For 7 crystals of space group P3m1 that contain arsenic, the band gap, volume per atom and density were calculated with PBEsol in the unnamed code. The results are listed in the table below. The mean atomic mass is not a calculated result. It follows directly from the chemical formula.

\begin{tabular}{lrrrr}
\hline
crystal & band gap (eV) & mean atomic mass (u) & volume per atom (Å³) & density (g/cm³) \\
\hline
AlBAs2 & 0.000 & 46.9 & 17.964 & 4.3 \\
GaAlAs2 & 0.813 & 61.6 & 22.746 & 4.5 \\
AlInAsP & 0.793 & 61.9 & 24.019 & 4.3 \\
AlInAs2 & 0.346 & 72.9 & 25.418 & 4.8 \\
AlInSbAs & 0.000 & 84.6 & 28.590 & 4.9 \\
GaIn3As4 & 0.000 & 89.2 & 26.812 & 5.5 \\
GaIn5As6 & 0.000 & 91.1 & 27.291 & 5.5 \\
\hline
\end{tabular}

As a rule, a higher mean atomic mass goes with a larger volume per atom, though not in every case. GaIn3As4 and AlInSbAs run against this tendency. Although the mean atomic mass of GaIn3As4 is higher, 89.2 u as against 84.6 u, its volume per atom (26.812 Å³) is smaller than that of AlInSbAs (28.590 Å³). AlInSbAs has the largest volume per atom in the table (28.590 Å³). The smallest volume per atom is found for AlBAs2 (17.964 Å³).

As is usual for PBEsol, the calculated band gaps tend to lie below measured values.